On the formation energy, Debye temperature and Young's modulus of crystals that contain titanium

Using VASP 6.6.1 with PBE, we computed formation energy, Debye temperature and Young's modulus for 7 crystals that contain titanium. The values follow.

| crystal | formation energy (eV/atom) | elastic Debye temperature (K) | Young's modulus (GPa) |
|---|---|---|---|
| TiCrN2 (P4/mmm) | -1.094 | 847 | 412 |
| HfTiB4 (Immm) | -1.014 | 860 | 557 |
| BaSrHfTiO6 (Pmmm) | -3.237 | 537 | 251 |
| TiAl3 (Cu3Au type) | -0.376 | 596 | 172 |
| TiNbRu2 (Heusler) | -0.468 | 365 | 185 |
| Ti2Al3 (R-3m) | -0.111 | 507 | 136 |
| HfTi2Si3C6 (P31m) | -0.131 | 570 | 199 |

With -0.111 eV/atom, Ti2Al3 tops the table in formation energy. At the bottom is BaSrHfTiO6, with -3.237 eV/atom. Where the formation energy is higher, the Young's modulus is usually lower. One case against the tendency is HfTiB4 versus BaSrHfTiO6: formation energy -1.014 eV/atom against -3.237 eV/atom, but Young's modulus 557 GPa against 251 GPa, so the Young's modulus of HfTiB4 is higher.